Bismuth-doped crystals: change in volume per atom and distance to the site's neighbours

This page lists the change in volume per atom and distance to the site's neighbours of 10 bismuth-doped crystals. I calculated all values with PET-OMAD-S in UPET 0.3.1.

```
crystal	crystal structure	defect	change in volume (%)	mean distance to neighbours (Å)
ZrCo6Ge6	P6/mmm	Bi-doped, cell of 39 atoms	2.169	2.55
ZnGeAs2	I-42d	Bi-doped, cell of 32 atoms	2.529	2.72
GeSn4Te4Se	Cm	Bi-doped, cell of 30 atoms	0.218	3.14
TaNbP2	Pmm2	Bi-doped, cell of 32 atoms	3.271	2.71
CdF2	fluorite	Bi-doped, cell of 24 atoms	3.098	2.35
Sn4Pb2Te3Se3	P2/m	Bi-doped, cell of 24 atoms	0.568	3.05
Si3Ge2C	P3m1	Bi-doped, cell of 24 atoms	3.503	2.57
Cd3Te2Se	C2	Bi-doped, cell of 24 atoms	2.137	2.84
ZrTiSi2	Pmn2_1	Bi-doped, cell of 32 atoms	2.797	2.80
Ag2F	CdI2 type	Bi-doped, cell of 27 atoms	3.028	2.54
```

Distance to the site's neighbours ranges from 2.35 Å for Bi-doped CdF2 up to 3.14 Å for Bi-doped GeSn4Te4Se. I see a general tendency for a larger change in volume per atom to go with a smaller distance to the site's neighbours. One case against the trend: for Bi-doped TaNbP2 the change in volume per atom is 3.271 % and the distance to the site's neighbours is 2.71 Å, for Bi-doped ZrCo6Ge6 the change in volume per atom is 2.169 % and the distance to the site's neighbours is 2.55 Å. The larger change in volume per atom here comes with the larger distance to the site's neighbours. I also found Bi-doped Si3Ge2C and Bi-doped CdF2 going against it. With 3.503 % against 3.098 %, Bi-doped Si3Ge2C has a larger change in volume per atom than Bi-doped CdF2, while its distance to the site's neighbours of 2.57 Å is larger than that of Bi-doped CdF2, which is 2.35 Å. Averaged over the 3 crystals that contain selenium, the distance to the site's neighbours is 3.01 Å, against 2.61 Å for the rest.